## Computed density and lattice parameter c for crystals with the wurtzite structure

Calculations with PBE+D3(BJ) in CP2K provided the density and lattice parameter c of the 10 crystals with the wurtzite structure listed here.

```
crystal  density (g/cm³)  c (Å)
SnC                  6.7  5.869
GaN                  6.0  5.230
CdTe                 5.7  7.574
ZnTe                 5.6  7.100
InAs                 5.5  7.117
GeSn                 5.4  7.171
InP                  4.7  6.852
CdS                  4.7  6.796
AgCl                 4.5  6.698
BP                   3.0  5.255
```

The density ranges from 3.0 g/cm³ for BP to 6.7 g/cm³ for SnC. Within this set, knowing the density of a crystal says little about its lattice parameter c.